### Crystals of space group R3m: minimum direct gap, Poisson's ratio and basal-plane lattice thermal conductivity at 300 K

This table lists the minimum direct gap, Poisson's ratio and basal-plane lattice thermal conductivity at 300 K of 9 crystals of space group R3m, as calculated with PBEsol in the unnamed plane-wave code. Some of these crystals exist only on paper, and calculations like these cannot show whether all of them can be made.

```
crystal      minimum direct gap (eV)  Poisson's ratio  basal-plane lattice thermal conductivity at 300 K (W/(m K))
B5SbAs3P                        1.52            0.157                                                       305.25
Sc3AlInN5                       1.60            0.245                                                        11.00
Ga3In2P5                        0.78            0.267                                                        31.20
Al3GaInAs5                      0.47            0.269                                                        22.89
Al7Sb6As                        0.43            0.272                                                        26.84
Al5Sb3P2                        0.31            0.273                                                        23.31
Ga2In5P7                        0.58            0.282                                                        28.69
CdPb3Te2Se2                     0.55            0.325                                                         0.79
ZnCd4Te3Se2                     0.22            0.346                                                         3.82
```

As a rule, a larger minimum direct gap goes with a lower Poisson's ratio in this table, though not in every case. One exception is Ga2In5P7: its minimum direct gap is larger than that of Al3GaInAs5 (0.58 eV against 0.47 eV), yet its Poisson's ratio is higher (0.282 against 0.269). Another such case involves CdPb3Te2Se2 and Al7Sb6As. Although the minimum direct gap of CdPb3Te2Se2 (0.55 eV) is larger than that of Al7Sb6As (0.43 eV), the Poisson's ratio of CdPb3Te2Se2 is higher, at 0.325 compared with 0.272.